### Crystals of 5 elements, band gap and formation energy

Below are band gap and formation energy of 9 crystals of 5 elements, calculated with PBEsol using GPAW. The mean atomic mass column is taken from the formula, not calculated.

```
crystal	band gap (eV)	formation energy (eV/atom)	mean atomic mass (u)
Ca4Ti2SiGeO12 (I4/mmm)	1.86	-2.8849	27
NaHfNbPbO6 (F-43m)	2.60	-2.5412	60
Ba2Ca2ZnPd3O8 (P4/mmm)	0.00	-1.6858	54
SnPb3TeSe2S (Fmmm)	0.00	-0.4514	132
In12BiSb4AsP6 (Cm)	0.00	-0.0984	97
MnFeCo2Ni2Pd2 (Pmmm)	0.00	0.0040	70
MnCdSn2P2N2 (P3m1)	0.00	0.2280	62
Si4Ge3SnPbC3 (Cm)	0.00	0.5310	58
NbSiGe2Sn2C2 (P3m1)	0.00	0.5634	66
```

Crystals with a higher formation energy mostly have a smaller band gap. NaHfNbPbO6 and Ca4Ti2SiGeO12 go against this: NaHfNbPbO6 has the higher formation energy (-2.5412 eV/atom vs -2.8849 eV/atom), yet its band gap is larger (2.60 eV vs 1.86 eV). Averaged over the 3 crystals that contain oxygen, the formation energy is -2.3706 eV/atom, against 0.1294 eV/atom for the rest. The highest formation energy belongs to NbSiGe2Sn2C2 (0.5634 eV/atom) and the lowest to Ca4Ti2SiGeO12 (-2.8849 eV/atom).